For 16 films with (100) faces we calculated the surface energy and mean nearest-neighbour distance with PET-OMat-S in UPET, and the table collects those values.

```
crystal           crystal structure    film  surface energy (J/m²)  mean nearest-neighbour distance (Å)
KMgBi(100)                   P4/nmm  12.2 Å                  0.352                                3.179
Sr2LaTaAs4(100)                C2/m  14.3 Å                  0.947                                2.803
Pb2SeS(100)                    Pmmn   4.3 Å                  0.182                                2.756
Zr3Ga2(100)                  P4/mbm  11.0 Å                  1.918                                2.731
NaPd3(100)                   I4/mmm   3.9 Å                  0.649                                2.691
Ti2Cu(100)                   I4/mmm   5.8 Å                  1.983                                2.687
TaMo2(100)                     Fmmm   4.8 Å                  3.062                                2.560
Cu2As(100)                   P4/nmm   7.5 Å                  0.815                                2.447
Al8Co3(100)                    C2/m   4.0 Å                  1.417                                2.403
Ni2Cu(100)                   I4/mmm   3.7 Å                  2.198                                2.384
Al2Ga2P3Cl3(100)                 C2  20.5 Å                  0.390                                2.367
Co2SiGe(100)                   P2_1   4.5 Å                  1.409                                2.360
AlGa2As2N(100)                 Imm2   3.7 Å                  0.465                                2.152
Si3GeC2(100)                  I-4m2   4.9 Å                  1.403                                1.962
TiSiO4(100)                    Cmmm  15.7 Å                  0.668                                1.806
SiC(100)                       Ama2   7.2 Å                  0.398                                1.738
```

If you try to match surface energy against mean nearest-neighbour distance, nothing systematic comes out here. Among these crystals, TaMo2(100) has the highest surface energy, 3.062 J/m², while Pb2SeS(100) has the lowest, 0.182 J/m².